We ran PBEsol calculations in Quantum ESPRESSO on 6 point defects in crystals that contain silicon, and the table shows the resulting change in volume per atom and maximum gap near the Fermi level.

```
crystal,crystal structure,defect,change in volume (%),max. gap near the Fermi level (eV)
SiC,R3m,12.5% N,-1.045,0.5
TiSiC2,P6_3mc,"Sb-doped, cell of 32 atoms",1.396,1.4
Li2BeSiO4,C222_1,6.25% F,2.261,3.0
SiO2,P3_121,"H-doped, cell of 27 atoms",4.564,2.9
Ge2SiN4,I-42d,25% In,7.024,1.6
Si5GeN8,I-4,12.5% S,9.199,0.9
```

The maximum gap near the Fermi level does not follow the change in volume per atom in any recognisable pattern across this set. Of all the crystals in the table, Li2BeSiO4 with 6.25% F has the largest maximum gap near the Fermi level at 3.0 eV, while SiC with 12.5% N has the smallest at 0.5 eV.